**Values of volume per atom, density and lattice parameter c in crystals with the rutile structure**

For 19 crystals with the rutile structure I have put together the volume per atom, density and lattice parameter c below. None of these numbers are measured. They come from PET-OMat-S calculations run in UPET 0.3.1. The mean atomic mass is not a result of the calculations. It follows directly from the formula.

| crystal | volume per atom (Å³) | density (g/cm³) | mean atomic mass (u) | c (Å) |
|---|---|---|---|---|
| FePb2 | 24.260 | 10.7 | 156.75 | 3.3377 |
| Hf2N | 15.524 | 13.2 | 123.66 | 3.2597 |
| Ru2N | 11.702 | 10.2 | 72.05 | 2.8958 |
| TaO2 | 11.951 | 9.9 | 70.98 | 2.8820 |
| Mo2N | 12.465 | 9.1 | 68.64 | 2.8848 |
| CoGe2 | 17.031 | 6.6 | 68.06 | 3.1320 |
| Zr2N | 16.165 | 6.7 | 65.48 | 3.3054 |
| CdCl2 | 26.597 | 3.8 | 61.10 | 3.9642 |
| SnS2 | 24.369 | 4.2 | 60.94 | 3.7982 |
| CeO2 | 16.058 | 5.9 | 57.37 | 3.6199 |
| TeO2 | 14.776 | 6.0 | 53.20 | 3.4415 |
| SnF2 | 19.837 | 4.4 | 52.24 | 3.8581 |
| RhO2 | 10.622 | 7.0 | 44.97 | 3.1108 |
| NbO2 | 12.283 | 5.6 | 41.63 | 2.9512 |
| CuF2 | 11.575 | 4.9 | 33.85 | 3.2151 |
| MnF2 | 13.807 | 3.7 | 30.98 | 3.3457 |
| MgF2 | 11.359 | 3.0 | 20.77 | 3.0952 |
| MgO2 | 12.187 | 2.6 | 18.77 | 3.1439 |
| CaH2 | 15.843 | 1.5 | 14.03 | 3.6567 |

- CdCl2 has the largest volume per atom in the table, at 26.597 Å³. The smallest volume per atom belongs to RhO2, at 10.622 Å³.
- There is a tendency for a larger volume per atom to go with a larger lattice parameter c. It is a tendency, not a strict rule.
- The tendency does not hold for CoGe2 and MnF2. Although CoGe2 has a larger volume per atom (17.031 Å³ against 13.807 Å³), its lattice parameter c (3.1320 Å) is smaller than that of MnF2 (3.3457 Å).